### Minimum direct gaps for a set of crystals that contain lutetium

Calculations with r2SCAN in VASP give the minimum direct gaps of the 8 crystals that contain lutetium listed here. The calculations start from structures that had already been relaxed with PBE. The mean atomic mass requires no calculation beyond the formula, so it is not a computed result.

```
crystal,mean atomic mass (u),minimum direct gap (eV)
LuTlTe2 (R-3m),159,1.985
LuBi2N3 (Immm),106,0.366
LaLu2YO6 (P-3m1),67,3.637
K2LaLuS4 (C2/m),65,2.938
Lu2Si2O7 (C2/m),47,5.408
LuYSc2O6 (P4/mmm),45,2.979
LuAlGa2O6 (Cm),44,3.400
LuB3O6 (C2),30,5.731
```

The mean atomic mass and the minimum direct gap broadly move in opposite directions: where the mean atomic mass is higher, the minimum direct gap is mostly smaller. The trend does not hold everywhere. Compared with LuYSc2O6, LaLu2YO6 has a higher mean atomic mass (67 u against 45 u), but its minimum direct gap is larger (3.637 eV against 2.979 eV). Of the crystals in the table, LuB3O6 has the largest minimum direct gap at 5.731 eV, and LuBi2N3 has the smallest, at 0.366 eV.

These calculations say nothing about whether each crystal can be made, and some of the crystals exist only on paper.